For 10 crystals that contain silver, the formation energy and volume per atom were calculated with rev-vdW-DF2 in CP2K, and the results are collected in the table.

| crystal | formation energy (eV/atom) | volume per atom (Å³) |
|---|---|---|
| InCu2Ag (F-43m) | 0.0747 | 16.05 |
| AgMo (Pmma) | 0.4972 | 16.42 |
| AlCu2Ag (F-43m) | -0.0590 | 14.16 |
| TaNbAg2S6 (Pmc2_1) | -0.7761 | 22.17 |
| AgInTe2 (P-4m2) | -0.1909 | 34.94 |
| Sc2Hf2CuAg3 (I4mm) | -0.1414 | 19.05 |
| Li2AgSn (F-43m) | -0.3569 | 18.14 |
| InAgTeS (I2_12_12_1) | -0.3186 | 29.39 |
| LuAgSi (P-62m) | -0.5353 | 18.92 |
| Ag2PtF6 (P-3m1) | -1.2573 | 13.26 |

The volume per atom does not follow the formation energy in any clear way for these crystals. The formation energy ranges from -1.2573 eV/atom for Ag2PtF6 to 0.4972 eV/atom for AgMo.